Computed change in volume per atom and distance to the site's neighbours of point defects in crystals that contain tin

This table holds change in volume per atom and distance to the site's neighbours of 11 point defects in crystals that contain tin. None of it is measured. I calculated everything with PBEsol in VASP 6.6.1.

| crystal | crystal structure | defect | change in volume (%) | mean distance to neighbours (Å) |
|---|---|---|---|---|
| HfZn2SnO6 | R3 | 25% Au | 3.201 | 2.134 |
| SnSe | rock salt | 25% Bi | 1.866 | 2.994 |
| SiGe6Sn5 | P3m1 | 6.67% Sb | 0.710 | 2.728 |
| Si4Ge3Sn5 | P3m1 | 6.67% Sb | 0.666 | 2.709 |
| SnSiO4 | Pc | 6.25% N | 0.510 | 1.746 |
| Ba2TiSnO6 | Fm-3m | Hf-doped, cell of 40 atoms | 0.156 | 2.079 |
| Cd3SnS4 | Cmmm | 6.25% As | 0.001 | 2.739 |
| RbSn2AsBr2 | P-6m2 | Te-doped, cell of 24 atoms | -0.023 | 3.316 |
| Cu2AgSn | P-6m2 | Cd-doped, cell of 32 atoms | -0.069 | 2.685 |
| TiCo2Sn | Heusler | In-doped, cell of 32 atoms | -0.124 | 2.616 |
| Si4Sn | I-4m2 | 12.5% Co | -4.030 | 2.314 |

Te-doped RbSn2AsBr2 has the largest distance to the site's neighbours in the table, 3.316 Å. SnSiO4 with 6.25% N has the smallest, 1.746 Å. In this table the change in volume per atom does not follow the distance to the site's neighbours in any clear way.